Computed Fermi velocities of selected crystals that contain niobium

Table contents: Fermi velocities of 13 crystals that contain niobium, from rSCAN calculations performed with VASP. Structural relaxation was performed with PBEsol before the property calculations. The mean atomic mass column is obtained from composition alone, not from the calculations.

\begin{tabular}{lrr}
\hline
crystal & mean atomic mass (u) & mean Fermi velocity (×10⁵ m/s) \\
\hline
NbN (rock salt) & 53 & 8.900 \\
NbW (CsCl type) & 138 & 8.366 \\
NbW (Cmmm) & 138 & 7.710 \\
TaNbC (P3m1) & 95 & 3.645 \\
TaNbCN (P3m1) & 75 & 4.674 \\
NbP (rock salt) & 62 & 7.533 \\
TaNb3 (Fm-3m) & 115 & 5.623 \\
NbW (R-3m) & 138 & 5.150 \\
TaNbCN (R3m) & 75 & 8.228 \\
TaNbC2 (R-3m) & 74 & 7.773 \\
NbFeCoSi (F-43m) & 59 & 2.831 \\
NbMoN2 (Pmm2) & 54 & 4.682 \\
NbC (rock salt) & 52 & 8.582 \\
\hline
\end{tabular}

Within this table, Fermi velocity does not follow mean atomic mass in any evident way.